The following entries cover 21 crystals that contain carbon. Their volume per atom, net spin moment per atom and formation energy are calculated values, obtained with PBE+U in VASP 6.6.1. The mean atomic mass is not a calculated result but follows directly from the formula.

| crystal | structure | volume per atom (Å³) | net moment per atom (μB) | formation energy (eV/atom) | mean atomic mass (u) |
|---|---|---|---|---|---|
| Na2Co2C2O7 | Cc | 13.0 | 0.0 | -1.77 | 23.07 |
| CaCo2C2O7 | R32 | 14.9 | 0.0 | -1.93 | 24.50 |
| Na2FeC2O6 | R-3 | 11.2 | 0.0 | -1.96 | 20.17 |
| CaMnCO4 | Ccc2 | 15.0 | 0.0 | -2.37 | 24.43 |
| Rb2MnC2O6 | Fdd2 | 17.7 | 0.0 | -2.07 | 31.44 |
| EuRe2SiC | Cmcm | 16.3 | 0.0 | -0.21 | 112.90 |
| CaCoCO4 | Ccc2 | 14.3 | 0.0 | -2.19 | 25.00 |
| K2FeC2O6 | Fdd2 | 16.0 | 0.0 | -1.98 | 23.10 |
| MnFeCO4 | Pnma | 11.5 | 0.0 | -1.80 | 26.68 |
| Cd3FeC4O12 | P-1 | 11.6 | 0.2 | -1.77 | 31.66 |
| K2CoC2O6 | Fdd2 | 15.6 | 0.3 | -1.92 | 23.38 |
| CdCoC2O6 | R-3 | 10.8 | 0.3 | -1.72 | 29.14 |
| GdRu12C6 | R-3m | 12.2 | 0.4 | 0.33 | 75.90 |
| LaGd2Ni13C2 | P6/mmm | 13.1 | 0.7 | -0.23 | 68.91 |
| KGdC2O6 | C2/c | 14.0 | 0.7 | -2.56 | 31.64 |
| GdMn2GeC | Cmcm | 14.6 | 0.8 | -0.36 | 70.35 |
| Eu2NiPt2C6 | Cmmm | 12.1 | 1.2 | 0.61 | 74.99 |
| Gd3Ru8C6 | Fmmm | 13.1 | 1.3 | -0.04 | 79.55 |
| Eu2Au5C4 | Fmmm | 16.9 | 1.3 | 0.94 | 121.53 |
| Gd6Mg23C | Fm-3m | 24.3 | 1.5 | -0.08 | 50.48 |
| Gd5Pb3C | P-6c2 | 27.3 | 2.4 | -0.51 | 157.76 |

The formation energy ranges from -2.56 eV/atom for KGdC2O6 to 0.94 eV/atom for Eu2Au5C4. A higher formation energy generally goes with a higher mean atomic mass in this table, with some exceptions.

The tendency does not hold for Na2Co2C2O7 and KGdC2O6. With a formation energy of -1.77 eV/atom, Na2Co2C2O7 exceeds KGdC2O6 (-2.56 eV/atom), while its mean atomic mass of 23.07 u is lower than the 31.64 u of KGdC2O6. Averaged over the 12 crystals that contain oxygen, the formation energy is -2.00 eV/atom. The remaining crystals average 0.05 eV/atom.